**Calculated band gaps of crystals that contain zinc**

Here we look at 12 crystals that contain zinc. Their band gaps, as listed below, are results of calculations with WC, performed in Quantum ESPRESSO 7.5. Before these calculations were made, the structures were relaxed with LDA. We should point out that the mean atomic mass is simply obtained from the formula and was not calculated.

| crystal | structure | band gap (eV) | mean atomic mass (u) |
|---|---|---|---|
| ZnHg6S7 | I-4m2 | 0.00 | 106.7 |
| Zn3Tl2TeN2 | P6/mmm | 0.00 | 95.1 |
| Cs2Zn3TeN2 | P6/mmm | 0.74 | 77.2 |
| ZnCd6S7 | I-4m2 | 1.07 | 68.9 |
| ZnSnN2 | R3m | 0.00 | 53.0 |
| MgZn4S5 | R3m | 2.23 | 44.6 |
| ZnGeN2 | R3m | 0.00 | 41.5 |
| Mg3Zn5O8 | Pm | 1.39 | 33.0 |
| MgZnO2 | R-3m | 2.83 | 30.4 |
| MgZnO2 | P3m1 | 1.77 | 30.4 |
| MgZnO2 | Cm | 1.96 | 30.4 |
| ZnSiN2 | R3m | 0.79 | 30.4 |

Averaged over the 5 crystals that contain magnesium, the band gap comes to 2.04 eV, compared with 0.37 eV for the others. The table suggests an inverse connection between mean atomic mass and band gap. Crystals with a higher mean atomic mass usually show a smaller band gap. The trend does not hold for MgZn4S5 and ZnSiN2. Although the mean atomic mass of MgZn4S5 is higher (44.6 u compared with 30.4 u), its band gap of 2.23 eV is larger than the 0.79 eV of ZnSiN2.